# Results for the maximum zone-centre phonon frequency without LO shift and elastic constant C13 of crystals that contain scandium

We calculated the maximum zone-centre phonon frequency without LO shift and elastic constant C13 of 11 crystals that contain scandium with PET-OMat-S, using UPET 0.3.1, and collected the results in the table below.

```
crystal    structure  max. phonon at Γ, no LO shift (cm⁻¹)  C13 (GPa)
Sc2CuSiN4      P-6m2                                630.17     135.08
ScAl2RuO6         R3                                666.48     119.12
ScAlFe2O6         R3                                647.79     116.91
Sc2AlGaO6         R3                                656.70     110.94
ScAl2InN4       P3m1                                773.87      97.23
ScIn2N3         P3m1                                617.45      87.41
Sc2V2SiGe       P4mm                                336.47      70.49
ScVAlC         P-6m2                                580.84      63.61
YScPb         I4/mmm                                202.00      36.66
Sc5As4Se        I4/m                                238.79      29.55
ScAlBi2          R3m                                263.34      27.98
```

- Among these crystals, the maximum zone-centre phonon frequency without LO shift was highest for ScAl2InN4, with 773.87 cm⁻¹, and lowest for YScPb, with 202.00 cm⁻¹.
- In general, a higher elastic constant C13 went together with a higher maximum zone-centre phonon frequency without LO shift, although not in every case.
- Against this tendency, the elastic constant C13 of Sc2CuSiN4 (135.08 GPa) exceeded that of ScAl2InN4 (97.23 GPa), while the maximum zone-centre phonon frequency without LO shift of Sc2CuSiN4, at 630.17 cm⁻¹, was lower than that of ScAl2InN4, at 773.87 cm⁻¹.
- The mean maximum zone-centre phonon frequency without LO shift was 673.83 cm⁻¹ among the 3 crystals that contain nitrogen and 449.05 cm⁻¹ among the others.